Here are 7 crystals that contain indium with their estimated Vickers hardness, elastic constant C13, elastic constant C33 and formation energy. The values come from PBEsol calculations run in VASP.

```
crystal           estimated Vickers hardness (GPa)  C13 (GPa)  C33 (GPa)  formation energy (eV/atom)
AlGaIn2Sb4 (R3m)                                 4      26.25         90                       −0.07
Ga3InAsP3 (P3m1)                                 6      34.72        166                       −0.30
In4Sb3P (P-4m2)                                  3      36.85         67                       −0.08
Ga4InP5 (R3m)                                    7      39.99        166                       −0.34
Al3In2P5 (R3m)                                   6      43.21        150                       −0.40
In4AsP3 (I-42m)                                  5      50.33         90                       −0.20
In4AsP3 (P-4m2)                                  5      50.41         90                       −0.20
```

AlGaIn2Sb4 has the highest formation energy in the table at −0.07 eV/atom, and Al3In2P5 the lowest at −0.40 eV/atom. As a rule, though with exceptions, the estimated Vickers hardness is lower where the formation energy is higher. Compare AlGaIn2Sb4 and In4Sb3P: AlGaIn2Sb4 has a formation energy of −0.07 eV/atom and In4Sb3P one of −0.08 eV/atom, so AlGaIn2Sb4 has the higher formation energy. Its estimated Vickers hardness is higher, though: 4 GPa for AlGaIn2Sb4, 3 GPa for In4Sb3P.